The minimum direct gaps of 12 crystals of space group P3m1 were calculated with HSE03 by means of VASP. The values are reported in the table below. The geometries had been obtained in advance by relaxation with PBEsol. It should be borne in mind that the mean atomic mass is determined by the chemical formula alone and was not calculated.

| crystal | mean atomic mass (u) | minimum direct gap (eV) |
|---|---|---|
| ScInN2 | 46.9 | 2.3 |
| YScInN3 | 48.5 | 3.0 |
| AlGaInP3 | 50.7 | 1.8 |
| ZnCdO2 | 52.4 | 0.9 |
| Zn8Se3S5 | 57.5 | 2.4 |
| CaZnSe2 | 65.8 | 2.3 |
| SiGe7 | 67.1 | 0.6 |
| AlGaInAs3 | 72.7 | 0.8 |
| ZnCdSe2 | 83.9 | 1.6 |
| GaIn5As5P | 87.5 | 0.3 |
| AlGaInSb3 | 96.1 | 0.4 |
| Cu2AuI3 | 117.5 | 1.6 |

In general, a larger minimum direct gap is accompanied by a lower mean atomic mass, although the relation is not strict. The tendency does not hold for Cu2AuI3 and SiGe7. Here Cu2AuI3 has the larger minimum direct gap (1.6 eV, against 0.6 eV for SiGe7), but its mean atomic mass, 117.5 u, is higher than the 67.1 u found for SiGe7.